**The minimum direct gap and volume per atom of crystals that contain germanium**

This table brings together 15 crystals that contain germanium and their minimum direct gap and volume per atom. The numbers come from optB88-vdW calculations run in SIESTA 5.4.2. Keep in mind that the mean atomic mass column is taken from the formula, not from the calculations.

| crystal | structure | minimum direct gap (eV) | volume per atom (Å³) | mean atomic mass (u) |
|---|---|---|---|---|
| Ge4Se3S | Pmm2 | 0.913 | 23.542 | 70 |
| ZrGePb2N4 | Cm | 2.042 | 17.177 | 79 |
| MgGeO3 | Cmcm | 2.160 | 9.601 | 29 |
| Sc4GeTe7 | P-3m1 | 1.071 | 29.929 | 95 |
| Si3Ge | Fmm2 | 0.445 | 22.917 | 39 |
| Ge2SbAsTe5 | P3m1 | 0.373 | 30.579 | 109 |
| Ti3GeO8 | Cm | 2.875 | 12.023 | 29 |
| ZrHfGe2O8 | I-4 | 3.762 | 10.709 | 45 |
| Al2GeSe | I-42d | 1.335 | 24.922 | 51 |
| SiGeO4 | P-3m1 | 3.045 | 19.629 | 27 |
| Ge3Sn3N8 | Pm | 0.234 | 15.006 | 49 |
| ZrHfGe2O6 | Pmm2 | 1.773 | 14.132 | 51 |
| GeC3O8 | C2 | 3.573 | 8.955 | 20 |
| GeTe | wurtzite | 1.329 | 36.223 | 100 |
| GeSn3Se4 | Pm | 1.014 | 27.995 | 93 |

On the whole, crystals with a larger volume per atom also have a higher mean atomic mass, though not every pair follows this. Not every crystal fits, though. SiGeO4 has a larger volume per atom than ZrHfGe2O8 (19.629 Å³ against 10.709 Å³), yet a lower mean atomic mass (27 u against 45 u).

Comparing Si3Ge with ZrHfGe2O6 gives a further exception. Although Si3Ge has the larger volume per atom of the two (22.917 Å³ versus 14.132 Å³), its mean atomic mass is lower: 39 u for Si3Ge and 51 u for ZrHfGe2O6. No crystal here goes above the volume per atom of GeTe, which is 36.223 Å³, or below that of GeC3O8, which is 8.955 Å³.